The following 13 crystals that contain iodine were calculated with LDA in CP2K 2026.2. The table gives their volumes per atom. No calculation is needed for the mean atomic mass, which is fixed by the formula.

```
crystal    structure  mean atomic mass (u)  volume per atom (Å³)
NaI        rock salt                    75                31.096
YIO           P4/nmm                    77                22.264
CsI        CsCl type                   130                43.369
InCuI3Br          Cm                   106                30.496
La2Mn2I        P-6m2                   103                23.875
CsRbSnI6    P4_2/mmc                   122                40.282
BiSb2I2Cl     Pmc2_1                   124                33.097
InCuI4          C2/m                   114                31.766
CdSnSbI         Pmmn                   120                29.117
Cu2IBr          P3m1                    83                23.826
InCuI4         P-3m1                   114                30.778
MgI2       CdI2 type                    93                32.645
Zn2IBr3        P-6m2                    83                28.889
```

As a rule, the volume per atom rises as the mean atomic mass rises, although individual crystals deviate. La2Mn2I is an exception to this: its mean atomic mass is higher than that of NaI (103 u against 75 u), yet its volume per atom is smaller (23.875 Å³ against 31.096 Å³). Likewise, CdSnSbI has a higher mean atomic mass than MgI2 (120 u and 93 u), while its volume per atom of 29.117 Å³ is smaller than the 32.645 Å³ found for MgI2. At 43.369 Å³, the volume per atom of CsI is the largest in the set. The volume per atom of YIO, 22.264 Å³, is the smallest.